Crystals of the CsCl type: Fermi velocity and density of states near the Fermi level

In this section we turn to 13 crystals of the CsCl type, whose Fermi velocity and density of states near the Fermi level were calculated with r2SCAN using GPAW and are set out in the table below. The geometries on which these values rest were obtained earlier by relaxation with PBE. The mean atomic mass is listed alongside the calculated values, although it follows simply from the composition given by the formula.

```
crystal  mean atomic mass (u)  mean Fermi velocity (×10⁵ m/s)  DOS within 0.2 eV of the Fermi level (states/eV per atom)
BeNi                     33.9                            4.51                                                      0.469
FeNi                     57.3                            3.16                                                      1.298
FeCo                     57.4                            7.00                                                      0.321
MnZn                     60.2                            4.68                                                      0.587
ZnCu                     64.5                           13.35                                                      0.241
RuMo                     98.5                            4.75                                                      1.189
LiPb                    107.1                           14.67                                                      0.332
InRh                    108.9                            4.12                                                      0.555
HfV                     114.7                            4.11                                                      0.578
VW                      117.4                            5.73                                                      0.799
TiAu                    122.4                            2.63                                                      1.735
ZnAu                    131.2                           15.50                                                      0.227
LaBi                    173.9                            3.35                                                      0.627
```

Among these crystals the density of states near the Fermi level is highest for TiAu, at 1.735 states/eV per atom, and lowest for ZnAu, at 0.227 states/eV per atom. Comparing the Fermi velocity with the density of states near the Fermi level, one finds that a higher Fermi velocity goes with a lower density of states near the Fermi level in most of the table.

Compare RuMo and HfV. Although the Fermi velocity of RuMo is higher (4.75 ×10⁵ m/s against 4.11 ×10⁵ m/s), its density of states near the Fermi level (1.189 states/eV per atom) is higher than the 0.578 states/eV per atom of HfV. VW and InRh form another such case. The Fermi velocity of VW (5.73 ×10⁵ m/s) is higher than that of InRh (4.12 ×10⁵ m/s), and still the density of states near the Fermi level of VW is higher, at 0.799 states/eV per atom compared with 0.555 states/eV per atom. Among the 3 crystals that contain zinc, the density of states near the Fermi level is 0.352 states/eV per atom on average, while the remaining crystals give a mean of 0.790 states/eV per atom.